Table of distance to the site's neighbours, substitution energy, density of states near the Fermi level and change in volume per atom across point defects in crystals that contain phosphorus

This memo covers 8 point defects in crystals that contain phosphorus. Their distance to the site's neighbours, substitution energy, density of states near the Fermi level and change in volume per atom come from LDA calculations run in CP2K 2026.2 and are given in the table that follows.

```
crystal,crystal structure,defect,mean distance to neighbours (Å),substitution energy (eV),DOS within 0.4 eV of the Fermi level (states/eV per atom),change in volume (%)
AlGaPN,Pmm2,"Sn-doped, cell of 32 atoms",2.280,1.29,0.1,1.783
P,Cmce,"S-doped, cell of 24 atoms",2.312,0.53,0.2,-1.431
As4P,Cm,"Si-doped, cell of 30 atoms",2.444,0.16,0.2,-1.115
SiP2,Pa-3,"Ge-doped, cell of 24 atoms",2.458,0.78,0.1,1.345
MoP,WC type,"K-doped, cell of 36 atoms",2.578,5.10,0.4,2.529
GaInSbP,P3m1,"Pb-doped, cell of 36 atoms",2.718,0.84,0.2,0.863
VInP2I2,P-6m2,"Cl-doped, cell of 24 atoms",2.759,-0.62,0.5,-1.835
In2PTe,R-3m,"Se-doped, cell of 28 atoms",2.879,-0.87,0.2,1.254
```

- The change in volume per atom spans a range from -1.835 % for Cl-doped VInP2I2 up to 2.529 % for K-doped MoP.
- Sorting by substitution energy and by change in volume per atom gives broadly similar orders, since crystals with a higher substitution energy tend to have a larger change in volume per atom.
- S-doped P and Se-doped In2PTe go against this tendency. The substitution energy of S-doped P (0.53 eV) is higher than that of Se-doped In2PTe (-0.87 eV), yet its change in volume per atom (-1.431 %) is smaller than the change in volume per atom of Se-doped In2PTe (1.254 %).

The defects are neutral, and their energies are for atoms exchanged with the pure elements.